We report here the maximum zone-centre phonon frequency without LO shift, electron–phonon coupling constant and volume per atom of 9 crystals of space group I4/mmm, as calculated at the r2SCAN level in the unnamed code.

```
crystal	max. phonon at Γ, no LO shift (cm⁻¹)	electron–phonon coupling λ	volume per atom (Å³)
PdPt3	201	0.6	15.2
Zr3In	202	0.5	22.5
CuPt2	228	0.4	14.1
SrAl4	370	0.4	22.2
NbSi2	333	0.3	14.7
HfH2	1412	0.2	8.6
ZrH2	1329	0.2	9.2
TiAl3	361	0.2	15.5
WSi2	456	0.1	13.4
```

HfH2 shows the highest maximum zone-centre phonon frequency without LO shift (1412 cm⁻¹) and PdPt3 the lowest (201 cm⁻¹). Crystals with a larger electron–phonon coupling constant generally have a lower maximum zone-centre phonon frequency without LO shift. HfH2 and WSi2 depart from this pattern: with 0.2 against 0.1, HfH2 has the larger electron–phonon coupling constant, yet its maximum zone-centre phonon frequency without LO shift of 1412 cm⁻¹ is higher than the 456 cm⁻¹ found for WSi2.